Elastic constant C44, bulk modulus and volume per atom of crystals of space group P4/mmm

For 14 crystals of space group P4/mmm, elastic constant C44, bulk modulus and volume per atom were computed at the PET-MAD-S 1.6 level with UPET, as listed below. Unlike the other columns, mean atomic mass follows directly from the formula.

| crystal | C44 (GPa) | bulk modulus (GPa) | mean atomic mass (u) | volume per atom (Å³) |
|---|---|---|---|---|
| CrWO6 | 75.8 | 222 | 41.48 | 12.731 |
| Cs2NaBiF6 | 15.9 | 36 | 61.18 | 19.719 |
| Ag3Au | 39.8 | 93 | 130.15 | 17.548 |
| In2BrF | 0.6 | 21 | 82.14 | 29.855 |
| CsAgClF | 5.2 | 22 | 73.81 | 29.732 |
| AlMo3 | 57.9 | 194 | 78.71 | 15.271 |
| TiNbAl5W | 80.8 | 128 | 57.44 | 15.951 |
| GeSnTeS | 18.1 | 52 | 87.75 | 26.494 |
| ZnHgS2 | 35.9 | 83 | 82.52 | 18.820 |
| Rb2CdPbBr6 | 5.2 | 22 | 97.00 | 37.658 |
| LaIn2Sn | 27.6 | 42 | 121.81 | 26.659 |
| W3MoS12 | 14.2 | 116 | 64.51 | 25.340 |
| YH2F | 7.8 | 50 | 27.48 | 19.632 |
| Tl2BrCl | 5.9 | 23 | 131.03 | 30.226 |

Where the elastic constant C44 is higher, the bulk modulus is usually higher too. Compare LaIn2Sn with W3MoS12: elastic constant C44 27.6 GPa and 14.2 GPa, bulk modulus 42 GPa and 116 GPa. Here the higher elastic constant C44 comes with the lower bulk modulus.

Another case is Cs2NaBiF6 against YH2F. The elastic constant C44 is 15.9 GPa for Cs2NaBiF6 and 7.8 GPa for YH2F, so Cs2NaBiF6 has the higher elastic constant C44. Its bulk modulus, however, is lower, at 36 GPa compared with 50 GPa for YH2F. 3 entries contain tungsten. Their elastic constant C44 averages 56.9 GPa, compared with 20.0 GPa for the others. The elastic constant C44 ranges from 0.6 GPa for In2BrF to 80.8 GPa for TiNbAl5W.